Cerium-doped crystals compared by change in volume per atom and distance to the site's neighbours

For this exercise we calculated the change in volume per atom and distance to the site's neighbours of 9 cerium-doped crystals with r2SCAN, using the unnamed plane-wave code, and collected the results in the table.

| crystal | crystal structure | defect | change in volume (%) | mean distance to neighbours (Å) |
|---|---|---|---|---|
| BaTiO3 | Amm2 | Ce-doped, cell of 30 atoms | -3.21 | 2.741 |
| Nb | bcc | Ce-doped, cell of 32 atoms | 0.74 | 2.901 |
| Mo | bcc | Ce-doped, cell of 32 atoms | 1.17 | 2.756 |
| W | bcc | Ce-doped, cell of 32 atoms | 1.20 | 2.777 |
| HfO2 | P2_1/c | Ce-doped, cell of 24 atoms | 3.26 | 2.271 |
| CaF2 | fluorite | Ce-doped, cell of 24 atoms | 4.08 | 2.483 |
| SrTiO3 | cubic perovskite | Ce-doped, cell of 40 atoms | 5.32 | 2.126 |
| Al2O3 | Pbcn | Ce-doped, cell of 40 atoms | 5.60 | 2.292 |
| TiO2 | P4_2/mnm | Ce-doped, cell of 24 atoms | 8.31 | 2.208 |

In most cases, the crystal with the larger distance to the site's neighbours has the smaller change in volume per atom. The tendency does not hold for Ce-doped W and Ce-doped BaTiO3. The distance to the site's neighbours of Ce-doped W is larger, 2.777 Å against 2.741 Å, but its change in volume per atom, 1.20 %, is larger than that of Ce-doped BaTiO3, -3.21 %. The change in volume per atom ranges from -3.21 % for Ce-doped BaTiO3 to 8.31 % for Ce-doped TiO2.